The band gap and mean nearest-neighbour distance below are computed values. We got them with LDA in SIESTA 5.4.2, for 10 crystals of space group Pmn2_1 that contain sulfur.

| crystal | band gap (eV) | mean nearest-neighbour distance (Å) |
|---|---|---|
| Pb2SeS | 0.166 | 2.94 |
| Sn2SeS | 0.478 | 2.71 |
| MgPb2S3 | 0.801 | 2.67 |
| Sn2SeS3 | 0.352 | 2.61 |
| In2SeS | 0.320 | 2.58 |
| MgCd2S3 | 1.610 | 2.47 |
| MgHg2S3 | 0.379 | 2.46 |
| WMoS4 | 0.000 | 2.40 |
| MgZn2S3 | 2.538 | 2.33 |
| Cu2ZnSnS4 | 0.155 | 2.28 |

Which crystal has the largest mean nearest-neighbour distance? That's Pb2SeS, at 2.94 Å. The smallest belongs to Cu2ZnSnS4, at 2.28 Å. The mean nearest-neighbour distance doesn't tell you much about the band gap here. They aren't related in any clear way. The mean nearest-neighbour distance of MgCd2S3 is 2.47 Å. For MgHg2S3 it's 2.46 Å. Almost the same. But the band gap is 1.610 eV for one and 0.379 eV for the other.

Band gaps from LDA are usually smaller than measured ones.